Calculations with rVV10 in the unnamed plane-wave code have now been completed for 6 crystals that contain copper, and the table presents the resulting density, volume per atom and density of states near the Fermi level. Unlike the other columns, the mean atomic mass was not calculated but derived from the formula.

| crystal | mean atomic mass (u) | density (g/cm³) | volume per atom (Å³) | DOS within 0.2 eV of the Fermi level (states/eV per atom) |
|---|---|---|---|---|
| CuI2 (P4_2/nmc) | 105.78 | 5.38 | 32.66 | 1.098 |
| CuSn (NiAs type) | 91.13 | 7.62 | 19.87 | 0.341 |
| CuAgAuSn (Pmmm) | 121.77 | 10.99 | 18.40 | 0.320 |
| HfCuGe2O5 (P3m1) | 51.92 | 5.77 | 14.95 | 0.243 |
| MgCu2 (cubic Laves) | 50.47 | 5.71 | 14.68 | 0.411 |
| CuO (P4/nmm) | 39.77 | 5.45 | 12.11 | 0.507 |

The density of states near the Fermi level ranges from 0.243 states/eV per atom for HfCuGe2O5 to 1.098 states/eV per atom for CuI2. On the whole, density of states near the Fermi level and density move in opposite directions across the table, although individual crystals depart from this. This does not hold for CuSn and HfCuGe2O5. The density of states near the Fermi level is 0.341 states/eV per atom for CuSn and 0.243 states/eV per atom for HfCuGe2O5, while the density is 7.62 g/cm³ and 5.77 g/cm³, so the density of CuSn is higher.